### Computed minimum direct gaps for crystals that contain sodium

The following table gives calculated minimum direct gaps for 7 crystals that contain sodium. The calculations used PW91 and were carried out in VASP 6.6.1. The structures used here were first relaxed with PBE. The tabulated values were then calculated on those fixed structures. The mean atomic mass in the table is not a calculated result. It follows directly from the formula.

```
crystal      structure  mean atomic mass (u)  minimum direct gap (eV)
Na2Nb2S3O3          R3                  37.6                     1.33
NaBiTe2           P3m1                 121.8                     1.11
NaCa2Ta3O10     P4/mmm                  50.4                     2.58
NaCa2Nb3O10     P4/mmm                  33.9                     1.91
NaGeN           P6_3mc                  36.5                     1.82
Na3NbO8          I-42m                  24.2                     2.77
Na3HF2            C2/m                  18.0                     4.30
```

The minimum direct gap spans a range from 1.11 eV for NaBiTe2 up to 4.30 eV for Na3HF2. In most rows, a larger minimum direct gap is paired with a lower mean atomic mass. Treat this as a tendency, not a rule. When NaCa2Ta3O10 and NaGeN are compared, the tendency is reversed: NaCa2Ta3O10 has the larger minimum direct gap, 2.58 eV against 1.82 eV, yet its mean atomic mass is higher, 50.4 u against 36.5 u.